### Computed minimum direct gaps in crystals of four elements

This table gives calculated values of the minimum direct gaps for 15 crystals of four elements. The calculations used revPBE as implemented in ABINIT 10.8.3. All structures used here had previously been relaxed with PBE. The column for mean atomic mass is derived from the formula rather than from the calculations.

```
crystal,mean atomic mass (u),minimum direct gap (eV)
HfGeSn2O8 (Cm),51.4,2.25
SrTi2PbO6 (Fm-3m),48.7,1.96
HfTiPb2O6 (Pmm2),73.7,2.45
BaCaZr2O6 (P4/mmm),45.6,3.57
HfWH2O6 (R-3),46.0,2.61
SrCaTi2O6 (P4mm),31.9,2.49
Cs2GeSnI6 (P4/m),121.9,0.50
Zr2HfGeO8 (Cm),46.8,3.76
HfSi2GeO8 (I-4m2),36.3,1.34
TiSnPb2O6 (Pmm2),67.7,1.99
HfTiPb2O6 (P4mm),73.7,2.93
HfSi2SnO8 (I-4m2),40.1,2.61
SrCaTi2O6 (Fm-3m),31.9,1.91
Mg3Zn2CdSe6 (P3m1),65.8,1.34
BaCaHf2O6 (P4/mmm),63.0,4.04
```

The minimum direct gap ranges from 0.50 eV for Cs2GeSnI6 to 4.04 eV for BaCaHf2O6. No consistent pattern links the mean atomic mass to the minimum direct gap in these data. Taking the 4 crystals that contain calcium as a group, their mean minimum direct gap is 3.00 eV. The remaining crystals average 2.16 eV.